This table holds maximum gap near the Fermi level and defect formation energy of 6 tellurium vacancies. None of it is measured. I calculated everything with PBEsol in SIESTA 5.4.2.

| crystal | crystal structure | defect | max. gap near the Fermi level (eV) | defect formation energy (eV) |
|---|---|---|---|---|
| Cd3TeSe2 | P3m1 | Te vacancy (site 2 of 2), cell of 35 atoms | 0.515 | 2.15 |
| CsGaTe2 | C2/c | Te vacancy (site 5 of 5), cell of 31 atoms | 1.145 | 2.24 |
| ZnCdTe2 | P3m1 | Te vacancy (next to 1 Cd and 3 Zn), cell of 35 atoms | 1.211 | 2.65 |
| MgZnTe2 | P3m1 | Te vacancy (next to 3 Mg and 1 Zn), cell of 35 atoms | 1.343 | 2.80 |
| MgCdTe2 | P3m1 | Te vacancy (next to 3 Cd and 1 Mg), cell of 35 atoms | 1.353 | 2.93 |
| Ga2TeS2 | I4_1md | Te vacancy, cell of 29 atoms | 1.700 | 2.11 |

I find no clear relation between the maximum gap near the Fermi level and the defect formation energy in this table. I treat the defects as neutral and take the pure elements as the source and sink of atoms.